Listed below are 6 point defects in crystals that contain titanium together with their maximum atomic spin moment and gap between filled and empty levels. The values come from LDA calculations performed in CP2K 2026.2. Before these calculations, all structures were relaxed with PBEsol.

```
crystal	crystal structure	defect	max. spin moment of an atom (μB)	gap between filled and empty levels (eV)
KNaTiO3	C2/c	Na vacancy, cell of 35 atoms	0.151	0.000
PbTiO3	P4mm	25% Bi	0.227	0.164
Mg2TiGeO6	R3	Mg-on-Ge antisite, cell of 40 atoms	0.263	0.016
TiGeO3	–	25% Sb, sheet	0.335	0.000
TiO2	Imma	12.5% N, +3% biaxial strain in the (100) plane	0.751	0.000
La2Ti2O7	Cmc2_1	7.14% N	0.796	0.052
```

The maximum atomic spin moments and gaps between filled and empty levels listed here do not follow each other in any evident way.